Using CP2K and PBE+D3, I worked out the band gap and mean nearest-neighbour distance of 20 crystals of space group P2/m. The results are gathered in the table. Unlike the other values, the mean atomic mass comes straight from the chemical formula.

```
crystal     mean atomic mass (u)  band gap (eV)  mean nearest-neighbour distance (Å)
BiSbTe3                   142.71           0.00                                 3.09
GeSn3Te8                  120.80           0.00                                 3.02
GeSn3Se8                   88.38           0.16                                 2.69
SnSeS                      76.58           0.68                                 2.67
LiAg2                      74.23           0.00                                 2.68
BaSrBi4O12                 69.60           1.13                                 2.22
GeSn3S8                    57.10           0.84                                 2.53
Al5Hg                      55.92           0.00                                 2.80
BaSrSb4O12                 50.22           2.40                                 2.12
LiGaSeS                    46.92           0.80                                 2.56
Al5In                      41.62           0.00                                 2.84
Al5Cd                      41.22           0.00                                 2.81
Al5Ag                      40.46           0.00                                 2.80
BaSrAs4O12                 39.81           2.86                                 1.96
AlGaCu2O4                  35.97           1.19                                 1.90
MgAl5                      26.54           0.00                                 2.83
GaAgH4O4                   24.56           0.89                                 1.23
Si3GeO8                    23.74           3.43                                 1.80
GaCuH4O4                   20.13           0.00                                 1.20
NaGaH4O4                   16.07           2.93                                 1.21
```

Consider GeSn3S8 0.84 eV, GeSn3Se8 0.16 eV, GeSn3Te8 0.00 eV. Each step swaps one element for the next one down its group, and each step brings a fall in band gap. I see a general tendency for the band gap to be smaller when the mean nearest-neighbour distance is larger. It is a tendency, not a law. The tendency does not hold for GeSn3S8 compared with GaCuH4O4. Although the mean nearest-neighbour distance of GeSn3S8 is larger (2.53 Å against 1.20 Å), its band gap, 0.84 eV, is larger than the 0.00 eV of GaCuH4O4. GaCuH4O4 and NaGaH4O4 have almost the same mean nearest-neighbour distance, 1.20 Å and 1.21 Å, but clearly different band gaps: 0.00 eV and 2.93 eV.